Here we have 6 crystals of three elements, and the table gives their elastic constant C13, basal-plane thermal expansion coefficient at 300 K and Debye temperature as we calculate them with PET-OMAD-S in UPET.

| crystal | structure | C13 (GPa) | basal-plane thermal expansion coefficient at 300 K (×10⁻⁶/K) | elastic Debye temperature (K) |
|---|---|---|---|---|
| GaAlN2 | P4/mmm | 159 | 9.0 | 859.75 |
| ZrBeSi | P6_3/mmc | 61 | 10.7 | 654.86 |
| SrAgP | P6_3/mmc | 28 | 11.4 | 309.84 |
| BeSO4 | I-4 | 24 | 13.4 | 547.53 |
| NaZnAs | P4/nmm | 20 | 31.9 | 272.76 |
| KLiTe | P4/nmm | 13 | 21.6 | 205.68 |

- When the elastic constant C13 goes up, the Debye temperature mostly goes up with it.
- Take SrAgP and BeSO4. The elastic constant C13 of SrAgP is higher, 28 GPa against 24 GPa, but its Debye temperature, 309.84 K, is lower than that of BeSO4, 547.53 K.
- GaAlN2 has the highest Debye temperature in the table, 859.75 K, and KLiTe has the lowest, 205.68 K.